Using the unnamed code with PBEsol, we computed the distance to the site's neighbours and change in volume per atom of 13 point defects in crystals that contain sulfur. The table summarizes the results.

| crystal | crystal structure | defect | mean distance to neighbours (Å) | change in volume (%) |
|---|---|---|---|---|
| Zr2SN2 | P6_3/mmc | 25% As | 3.121 | 1.67 |
| ScS | rock salt | Te-doped, cell of 32 atoms | 2.788 | 2.81 |
| SnPb5Se2S4 | Cm | Cu-doped, cell of 36 atoms | 2.745 | -1.75 |
| Sn2SeS3 | R-3m | 25% Sb | 2.633 | 0.12 |
| CoSbS | Pmn2_1 | Ga-doped, cell of 24 atoms | 2.558 | 3.85 |
| CdHgTeS | R3m | Al-doped, cell of 28 atoms | 2.529 | -0.50 |
| Ag3AsS4 | Pmn2_1 | 25% Bi | 2.514 | 2.59 |
| TiS | NiAs type | V-doped, cell of 36 atoms | 2.421 | -0.61 |
| ZnS | P6_3mc | Pd-doped, cell of 36 atoms | 2.354 | 0.19 |
| SnS2 | Fd-3m | 25% Si | 2.339 | -5.63 |
| CdAg2SiS4 | Pmn2_1 | As-doped, cell of 32 atoms | 2.309 | 0.65 |
| K2SeS2 | Cmc2_1 | P-doped, cell of 30 atoms | 2.095 | 0.49 |
| SrSO3 | P2_1/m | V-doped, cell of 30 atoms | 1.705 | 1.68 |

In this table, distance to the site's neighbours and change in volume per atom show no clear relation. With almost equal distances to the site's neighbours, 2.558 Å for Ga-doped CoSbS and 2.529 Å for Al-doped CdHgTeS, the two still differ clearly in change in volume per atom: 3.85 % against -0.50 %.